## Values of band gap, mean nearest-neighbour distance and formation energy obtained for crystals of space group C2 that contain phosphorus

The table below lists the band gap, mean nearest-neighbour distance and formation energy of 9 crystals of space group C2 that contain phosphorus, as calculated with PBEsol in VASP 6.6.1.

```
crystal,band gap (eV),mean nearest-neighbour distance (Å),formation energy (eV/atom)
Cd2Sn2As3P,0.000,2.57,-0.0845
TaNbP2,0.000,2.51,-1.0660
Tl2CuAgSn4P8,0.000,2.43,0.0247
Cu2Ag4AsPSe8,0.000,2.39,-0.0719
VCrP8,0.000,2.22,-0.4073
KInP2S7,2.076,2.20,-0.5370
AuSbP2O7,1.882,1.67,-1.6209
AuBiP2O7,3.196,1.66,-1.6848
AuAsP2O7,1.996,1.64,-1.5316
```

The table showed a tendency for the band gap to be smaller in crystals where the mean nearest-neighbour distance was larger. Compared with AuSbP2O7, KInP2S7 had a larger mean nearest-neighbour distance, 2.20 Å against 1.67 Å, and yet a larger band gap, 2.076 eV against 1.882 eV, contrary to the tendency.

It should be kept in mind that calculations of this kind did not establish that each crystal could be prepared, and some existed only in theory.